Calculated effective electron masses for crystals of space group R3m

The following table gives the effective electron masses of 11 crystals of space group R3m. The values are results of rSCAN calculations carried out in GPAW. Geometries were taken from a prior relaxation with PBEsol. The mean atomic mass is not a calculated result. It follows directly from the chemical formula.

```
crystal  electron mass (mₑ)  mean atomic mass (u)
ScAlN2                 1.90                    25
VInC2                  0.70                    47
Sb3AsS3                1.62                    77
AlBSbAs                0.33                    59
ScGaN2                 0.23                    36
GaAlN2                 0.24                    31
ZrSiC2                 0.51                    36
Tl3AsS3                0.34                   112
InAlN2                 0.16                    42
Bi3AsS3                1.05                   114
ScInN2                 0.22                    47
```

Between effective electron mass and mean atomic mass the table reveals no consistent trend. Replacing one element by the next member down its group lowers the effective electron mass each time (ScAlN2 1.90 mₑ, ScGaN2 0.23 mₑ, ScInN2 0.22 mₑ).